Formation energy and density of crystals that contain rhodium

The table summarizes the formation energy and density computed for 8 crystals that contain rhodium, using the LDA method as implemented in VASP.

```
crystal              formation energy (eV/atom)  density (g/cm³)
Al8Cu3Rh (C2)                             −0.32            4.910
TiAl2Rh (P3m1)                            −0.39            5.726
Al4Ni2AgRh (P4/mmm)                       −0.59            7.052
RhSb3 (Im-3)                              −0.42            7.987
Rh3OsB8 (Amm2)                            −0.15            9.074
Nb3AlRhMo3 (Pmm2)                         −0.18            9.295
RhRu5 (P-6m2)                              0.00           12.800
Pt2RhIr (P3m1)                             0.03           19.933
```

With 19.933 g/cm³, the density of Pt2RhIr is the highest in the set. The lowest density, 4.910 g/cm³, is calculated for Al8Cu3Rh. A broad positive correlation between density and formation energy is observed, with a higher density mostly going together with a higher formation energy. An exception is provided by Al4Ni2AgRh and Al8Cu3Rh: Al4Ni2AgRh has the higher density (7.052 g/cm³ against 4.910 g/cm³), yet its formation energy is lower (−0.59 eV/atom against −0.32 eV/atom). Averaged over the 4 crystals that contain aluminium, the density amounts to 6.746 g/cm³. The average over the rest of the table is 12.448 g/cm³.